## Table: surface energy, electron affinity, band gap and ionisation energy for films with (100) faces

Below are 7 films with (100) faces with their surface energy, electron affinity, band gap and ionisation energy, each calculated in VASP using PBEsol.

| crystal | crystal structure | film | surface energy (J/m²) | electron affinity (eV) | band gap (eV) | ionisation energy (eV) |
|---|---|---|---|---|---|---|
| Te2Se(100) | C2 | 14.4 Å | 0.22 | 4.22 | 0.468 | 4.685 |
| In5Bi2P3(100) | I-4m2 | 4.4 Å | 0.38 | 3.72 | 0.636 | 4.361 |
| In2BAsP2(100) | I-4m2 | 3.8 Å | 0.45 | 4.09 | 0.257 | 4.343 |
| Mg3Se2S(100) | I-4m2 | 8.3 Å | 0.53 | 3.44 | 2.833 | 6.275 |
| Al5Sb2P3(100) | I-4m2 | 4.1 Å | 0.64 | 3.84 | 1.132 | 4.970 |
| YNbO4(100) | P2_1 | 5.1 Å | 1.00 | 4.06 | 2.722 | 6.781 |
| In2O3(100) | Pbcn | 11.9 Å | 1.17 | 4.89 | 0.998 | 5.889 |

The largest band gap belongs to Mg3Se2S(100) (2.833 eV), the smallest to In2BAsP2(100) (0.257 eV). As a rule, where the ionisation energy is higher, the band gap is larger too. Compare Te2Se(100) with In5Bi2P3(100): the ionisation energy of Te2Se(100) is higher at 4.685 eV (against 4.361 eV), but its band gap of 0.468 eV is smaller than the 0.636 eV of In5Bi2P3(100).